Point defects in crystals that contain nitrogen compared by distance to the site's neighbours and change in volume per atom

Here we compare 12 point defects in crystals that contain nitrogen by their distance to the site's neighbours and change in volume per atom. The values are not measured but calculated, with PBE+D3(BJ) in CP2K 2026.2.

| crystal | crystal structure | defect | mean distance to neighbours (Å) | change in volume (%) |
|---|---|---|---|---|
| Al2Ga2PN3 | P3m1 | S-doped, cell of 32 atoms | 2.31 | 0.12 |
| CuC2S2N2 | P-1 | 25% B | 1.30 | -0.55 |
| Al3Ga3P2N4 | Cm | 16.7% C | 1.96 | -3.43 |
| AlBAsN | Cm | 25% Sn, −1.5% biaxial strain in the (10-10) plane | 2.19 | 1.89 |
| Sr2NCl | R-3m | 14.3% O | 2.64 | -1.16 |
| Al4PN3 | P3m1 | 8.33% C | 1.94 | -0.08 |
| Al3GaIn2N6 | P31m | Si-doped, cell of 36 atoms | 1.82 | 0.20 |
| Ga2AsN | P-4m2 | Sb-doped, cell of 32 atoms | 2.66 | 5.69 |
| NaNO3 | R-3c | 25% Ge | 1.72 | 4.35 |
| B4AsN3 | Pmm2 | Zn-doped, cell of 32 atoms | 1.91 | 3.82 |
| ZnGeN2 | P3m1 | 25% Al | 1.91 | 0.27 |
| AlBN2 | P3m1 | 25% C, −1% biaxial strain in the (0001) plane | 1.81 | 2.94 |

In this table, distance to the site's neighbours and change in volume per atom show no clear relation to each other. The distance to the site's neighbours of Sr2NCl with 14.3% O (2.64 Å) is close to that of Sb-doped Ga2AsN (2.66 Å). Their change in volume per atom, however, differs clearly: -1.16 % against 5.69 %.